**Values of minimum direct gaps in a set of crystals of space group P3m1 that contain selenium**

The table lists the minimum direct gaps of 10 crystals of space group P3m1 that contain selenium, calculated with HSE06@PBE in GPAW. The structures had been relaxed with PBEsol before these calculations. Unlike the calculated columns, the mean atomic mass comes from the formula.

| crystal | mean atomic mass (u) | minimum direct gap (eV) |
|---|---|---|
| Mg3Cd3SeS5 | 54.1 | 2.645 |
| Mg4TeSe3 | 57.7 | 2.466 |
| MgZn2Se3 | 65.3 | 2.550 |
| Mg3Zn2CdSe6 | 65.8 | 2.197 |
| ZnCd5SeS5 | 72.2 | 1.674 |
| Zn5CdSe6 | 76.1 | 1.877 |
| Zn2Cd4Se3S3 | 76.1 | 1.625 |
| CaZnTeSe | 78.0 | 2.285 |
| Zn3CdTe3Se | 96.3 | 1.002 |
| HgPbSeS | 129.7 | 1.258 |

Zn3CdTe3Se sits at the bottom of the minimum direct gap range with 1.002 eV, and Mg3Cd3SeS5 at the top with 2.645 eV. The mean atomic mass is usually lower where the minimum direct gap is larger. The trend does not hold for CaZnTeSe and ZnCd5SeS5, among others: CaZnTeSe has the larger minimum direct gap of the two (2.285 eV against 1.674 eV) but a higher mean atomic mass (78.0 u against 72.2 u). The 4 crystals that contain magnesium have a mean minimum direct gap of 2.465 eV, the others one of 1.620 eV. Whether each of these crystals can actually be made is not settled by such calculations, and some are known only in theory.